Mean nearest-neighbour distance, minimum optical phonon frequency and c-axis product of resistivity and mean free path for a set of crystals that contain silver

For 8 crystals that contain silver, the mean nearest-neighbour distance, minimum optical phonon frequency and c-axis product of resistivity and mean free path were calculated with PBEsol, using VASP 6.6.1, and are collected in the table below.

```
crystal           mean nearest-neighbour distance (Å)  min. optical phonon at Γ (cm⁻¹)  c-axis product of resistivity and mean free path (×10⁻¹⁶ Ω m²)
Ag2Sb (R-3m)                                     2.86                             50.0                                                           14.72
InCuAgPd (P3m1)                                  2.68                             71.1                                                           11.98
NiAg2 (I4/mmm)                                   2.64                            109.9                                                           11.06
In2Ag (I4/mcm)                                   2.90                             52.2                                                            9.97
AlAg (I4_1/amd)                                  2.81                            103.8                                                            9.41
MgAg (R-3m)                                      2.88                            121.4                                                            8.91
Cu2AgRh (P4/mmm)                                 2.58                             37.0                                                            8.15
SrAg5 (P6/mmm)                                   2.88                             50.4                                                            8.04
```

No crystal in the table has a c-axis product of resistivity and mean free path above that of Ag2Sb, which is 14.72 ×10⁻¹⁶ Ω m², and none has one below that of SrAg5, which is 8.04 ×10⁻¹⁶ Ω m². In this table, the mean nearest-neighbour distance and the c-axis product of resistivity and mean free path show no clear relation to each other.